The following table gives the change in volume per atom and distance to the site's neighbours of 14 point defects in crystals that contain titanium, as calculated with PET-OMat-S in UPET.

| crystal | crystal structure | defect | change in volume (%) | mean distance to neighbours (Å) |
|---|---|---|---|---|
| Ti4AlN3 | P6_3/mmc | 4.17% As | 2.4 | 2.34 |
| Zr3TiO8 | I-42m | Hf-doped, cell of 48 atoms | -0.2 | 2.20 |
| Ba2TiSnO6 | Fm-3m | Ta-doped, cell of 40 atoms | -0.4 | 2.03 |
| Ti3Al8W | Amm2 | Mn-doped, cell of 36 atoms | -0.7 | 2.79 |
| TiSiC2 | P3m1 | Bi-doped, cell of 48 atoms | 2.5 | 2.26 |
| ZrHfTiN3 | I4mm | 16.7% O | 0.1 | 2.30 |
| TiNi3As4 | P-3m1 | Ta-doped, cell of 32 atoms | 0.2 | 2.69 |
| Ti2CN | R-3m | S-doped, cell of 28 atoms | 3.9 | 2.34 |
| TiAu2 | I4/mmm | Zn-doped, cell of 27 atoms | -0.4 | 2.82 |
| YZr2Ti | P3m1 | 4.17% Lu | 0.4 | 3.19 |
| Hf2Ti2CN3 | R3m | 25% Zr | 0.4 | 2.26 |
| HfTiSi2Ge2 | F222 | 12.5% Sc | 0.1 | 2.81 |
| Sc3TiN4 | Pm-3m | 16.7% Cd | 4.0 | 2.34 |
| Ba2HfTiO6 | Amm2 | Sb-doped, cell of 40 atoms | 0.2 | 2.04 |

- Of the crystals in the table, Sc3TiN4 with 16.7% Cd had the largest change in volume per atom, at 4.0 %, and Mn-doped Ti3Al8W the smallest, at -0.7 %.
- The distance to the site's neighbours did not follow the change in volume per atom in any recognizable way among these crystals.
- The 5 crystals that contain nitrogen had a mean change in volume per atom of 2.2 %, against 0.2 % for the others.